In VASP 6.6.1, with AM05, the mean nearest-neighbour distance and minimum direct gap were calculated for 10 crystals with the antifluorite structure, and the table reports the results. Mean atomic masses in the table follow directly from the formulas and are not results of the calculations.

```
crystal  mean nearest-neighbour distance (Å)  minimum direct gap (eV)  mean atomic mass (u)
Li2O                                    2.00                     5.32                    10
Rb2Se                                   3.49                     2.23                    83
Li2Se                                   2.59                     3.40                    31
Li2S                                    2.47                     4.25                    15
Na2Se                                   2.95                     2.10                    42
Rb2O                                    2.93                     2.19                    62
K2Se                                    3.33                     2.35                    52
Be2C                                    1.87                     4.08                    10
Mg2C                                    2.35                     1.48                    20
K2O                                     2.77                     2.43                    31
```

Among these crystals, Rb2Se has the largest mean nearest-neighbour distance, at 3.49 Å, while Be2C has the smallest, at 1.87 Å. The mean nearest-neighbour distance and the mean atomic mass tend to rise together: crystals with a larger mean nearest-neighbour distance mostly show a higher mean atomic mass. Compare Li2S and Mg2C. Although the mean nearest-neighbour distance of Li2S is larger (2.47 Å against 2.35 Å), its mean atomic mass (15 u) is lower than the 20 u of Mg2C. Down one group of the periodic table, the series Li2Se 2.59 Å, Na2Se 2.95 Å, K2Se 3.33 Å, Rb2Se 3.49 Å shows a mean nearest-neighbour distance that increases at each step.